Calculated values: volume per atom, formation energy and net spin moment per atom outside the frozen 4f shells of crystals of space group Immm

All values in the table were calculated with PBE in VASP 6.6.1 and give the volume per atom, formation energy and net spin moment per atom outside the frozen 4f shells of 8 crystals of space group Immm.

```
crystal       volume per atom (Å³)  formation energy (eV/atom)  net moment per atom, without frozen 4f (μB)
ErFe10Si2                    12.52                      −0.254                                        1.547
TbFe10Si2                    12.62                      −0.244                                        1.549
DyAl6Fe6                     14.07                      −0.385                                        0.770
Tm3Ga4Co4                    16.58                      −0.405                                        0.133
Tm3Ni4Ge4                    16.95                      −0.713                                        0.000
Sm3Cr4Si2Ge2                 18.88                      −0.406                                        0.000
Tb3Mn3Sn8                    24.01                      −0.177                                        0.624
Ho6GaNi2                     24.07                      −0.379                                        0.000
```

Among these crystals, Ho6GaNi2 has the largest volume per atom, at 24.07 Å³, and ErFe10Si2 the smallest volume per atom, at 12.52 Å³. Crystals with a larger volume per atom tend to have a smaller net spin moment per atom outside the frozen 4f shells. Against this tendency, Tb3Mn3Sn8 has a larger volume per atom than Tm3Ni4Ge4 (24.01 Å³ and 16.95 Å³) and still a larger net spin moment per atom outside the frozen 4f shells (0.624 μB and 0.000 μB). Crystals that contain iron (3 in the table) average 13.07 Å³ in volume per atom, the others 20.10 Å³.